Calculated density of states near the Fermi level and net spin moment per atom of films with (0001) faces

For 11 films with (0001) faces, the table gives the density of states near the Fermi level and net spin moment per atom as calculated with PBEsol in VASP 6.6.1.

```
crystal          crystal structure                     film  DOS within 0.2 eV of the Fermi level (states/eV per atom)  net moment per atom (μB)
Mn3Ni3Sn2(0001)                  –   8 Å, Ni at the surface                                                      0.808                       1.2
Co(0001)                       hcp                   15.8 Å                                                      0.866                       1.6
VSi2(0001)                       –    8 Å, V at the surface                                                      0.671                       0.2
Fe2O3(0001)                   R-3c                    6.6 Å                                                      0.787                       0.9
GaCo3(0001)               P6_3/mmc                    8.1 Å                                                      1.256                       1.1
Al2Ni9Ge(0001)               P-3m1                    6.1 Å                                                      1.115                       0.1
CoNi(0001)                       –   8 Å, Ni at the surface                                                      1.106                       1.2
CoNiRu(0001)                     –  12 Å, Ru at the surface                                                      1.366                       0.6
FeCo2(0001)                  P-3m1                   18.2 Å                                                      1.237                       1.9
CrSn2(0001)                      –   7 Å, Cr at the surface                                                      0.745                       1.1
Ni(0001)                         –  12 Å, Ni at the surface                                                      2.008                       0.6
```

Sorting by density of states near the Fermi level does not bring the net spin moment per atom values into any clear order.